### Point defects in crystals that contain oxygen and their defect formation energy, maximum shift of a host atom and outward shift of the neighbours

The table that follows gathers 14 point defects in crystals that contain oxygen together with their defect formation energy, maximum shift of a host atom and outward shift of the neighbours. The values are not measured but calculated, with SevenNet-0 as implemented in SevenNet.

```
crystal    crystal structure                                               defect  defect formation energy (eV)  max. shift of a host atom (Å)  mean outward shift of neighbours (Å)
GaCuO2              P6_3/mmc                         Cu vacancy, cell of 31 atoms                         0.755                            0.1                                  0.06
CaMg4O5                 R-3m    Ca-on-Mg antisite (site 2 of 2), cell of 40 atoms                        −0.016                            0.1                                  0.10
Mg2SiGeO6                 R3                  Si-on-Ge antisite, cell of 40 atoms                        −2.800                            0.1                                 −0.09
GaInO3                   R32                  Ga-on-In antisite, cell of 40 atoms                        −0.653                            0.2                                 −0.12
BaTi2As2O             P4/mmm                  As-on-Ti antisite, cell of 24 atoms                         3.208                            0.2                                  0.19
SrTiSeO2                P4mm                         Se vacancy, cell of 29 atoms                         2.265                            0.2                                  0.21
AlInCu2O4               R-3m                         Al vacancy, cell of 31 atoms                         8.212                            0.2                                  0.23
LaBeSbO               P4/nmm                         La vacancy, cell of 31 atoms                         6.185                            0.3                                  0.28
BaBiO3                  C2/m           Bi vacancy (site 1 of 2), cell of 29 atoms                         4.032                            0.3                                  0.13
ZrHf2TiO8              I-42m                         Hf vacancy, cell of 23 atoms                        15.887                            0.5                                  0.35
LiTi2BiO6               Pmm2           O vacancy (next to 2 Ti), cell of 29 atoms                         5.109                            0.5                                  0.07
ScAl3O6                   Cm  O vacancy (next to 2 Al and 1 Sc), cell of 29 atoms                         7.100                            0.6                                 −0.06
GeSn3O8                 Immm            O vacancy (site 2 of 3), cell of 23 atoms                         4.101                            0.7                                  0.00
Lu3GaO6                  R-3            O vacancy (site 1 of 2), cell of 39 atoms                         6.255                            0.8                                 −0.04
```

By and large, maximum shift of a host atom and defect formation energy move in the same direction in this table. I note an exception in the O vacancy in GeSn3O8 and the Al vacancy in AlInCu2O4. Although the O vacancy in GeSn3O8 has a larger maximum shift of a host atom (0.7 Å) than the Al vacancy in AlInCu2O4 (0.2 Å), its defect formation energy of 4.101 eV is lower than the 8.212 eV found for the Al vacancy in AlInCu2O4. I find another exception in the O vacancy in Lu3GaO6 and the Hf vacancy in ZrHf2TiO8. With a maximum shift of a host atom of 0.8 Å, the O vacancy in Lu3GaO6 exceeds the Hf vacancy in ZrHf2TiO8 (0.5 Å), but the defect formation energy of the O vacancy in Lu3GaO6, 6.255 eV, is lower than the 15.887 eV found for the Hf vacancy in ZrHf2TiO8. No crystal in the table exceeds the Hf vacancy in ZrHf2TiO8 in defect formation energy (15.887 eV), and none falls below the Si-on-Ge antisite in Mg2SiGeO6 (−2.800 eV).

The defect energies here assume that any atom added or removed is exchanged with its pure element. The defects themselves are neutral.